For 12 films with (11-20) faces that contain oxygen, the table gives the maximum atomic spin moment and surface energy. These are calculated values, obtained with PBEsol in VASP 6.6.1.

| crystal | crystal structure | film | max. spin moment of an atom (μB) | surface energy (J/m²) |
|---|---|---|---|---|
| MgZnCuO3(11-20) | P3m1 | 6.4 Å | 0.55 | 1.1 |
| MgNiO2(11-20) | R-3m | 7.4 Å | 1.49 | 2.0 |
| Mn2ZnO6(11-20) | P-31m | 9.6 Å | 2.37 | 0.9 |
| ZnCoSO(11-20) | P3m1 | 3.4 Å | 2.38 | 0.3 |
| CoAs2O6(11-20) | P-31m | 9.6 Å | 2.59 | 1.2 |
| CaFeSO(11-20) | P6_3mc | 9.3 Å | 3.29 | 0.6 |
| MgFeO2(11-20) | R-3m | 7.4 Å | 3.61 | 1.7 |
| MnAsO3(11-20) | R3m | 8.2 Å | 3.77 | 0.6 |
| AmRbO2F2(11-20) | R-3m | 6.3 Å | 4.41 | 0.4 |
| Gd2O3(11-20) | P-3m1 | 5.6 Å | 6.77 | 1.5 |
| LaGdO3(11-20) | P3m1 | 7.6 Å | 6.77 | 1.1 |
| Gd2SeO2(11-20) | P-3m1 | 7.7 Å | 6.78 | 1.0 |

Knowing the surface energy of a crystal here tells you little about its maximum atomic spin moment. Of all the crystals listed, Gd2SeO2(11-20) has the largest maximum atomic spin moment (6.78 μB) and MgZnCuO3(11-20) the smallest (0.55 μB). Averaged over the 3 crystals that contain gadolinium, the maximum atomic spin moment is 6.77 μB. For the rest of the table it is 2.72 μB.